The work function and density of states near the Fermi level of 14 films with (11-20) faces were calculated with PBE, using CP2K, and are given in the table. Relaxation of the structures was done earlier, with PBEsol.

| crystal | crystal structure | film | work function (eV) | DOS within 0.2 eV of the Fermi level (states/eV per atom) |
|---|---|---|---|---|
| HfTiCN(11-20) | R3m | 7.8 Å | 3.27 | 0.275 |
| Nb2CoCuSn2(11-20) | P3m1 | 4.3 Å | 4.37 | 0.970 |
| WMoB4(11-20) | R3m | 7.5 Å | 4.95 | 0.440 |
| PdSe(11-20) | NiAs type | 7.6 Å | 5.01 | 0.572 |
| HfWC(11-20) | P3m1 | 4.6 Å | 3.47 | 0.560 |
| SrSi2(11-20) | R-3m | 7.8 Å | 2.99 | 0.463 |
| RuW(11-20) | R-3m | 4.1 Å | 4.06 | 0.994 |
| CoPtSi4(11-20) | R-3m | 7.7 Å | 5.12 | 0.434 |
| AlInSbN(11-20) | P3m1 | 9.7 Å | 4.31 | 0.118 |
| TiAl3Cu(11-20) | P3m1 | 4.2 Å | 4.21 | 0.758 |
| Ga2CuSiN4(11-20) | P-6m2 | 6.4 Å | 5.36 | 0.315 |
| TiTaCN(11-20) | R3m | 7.7 Å | 3.62 | 0.430 |
| TiB2(11-20) | P6/mmm | 7.5 Å | 4.64 | 0.445 |
| HfMoN2(11-20) | P-6m2 | 7.3 Å | 4.08 | 0.543 |

Of all entries, Ga2CuSiN4(11-20) has the largest work function, 5.36 eV, and SrSi2(11-20) the smallest work function, 2.99 eV. No clear relation between density of states near the Fermi level and work function shows in this table. Mean work function: 3.45 eV for the 3 crystals that contain carbon, 4.46 eV for the others.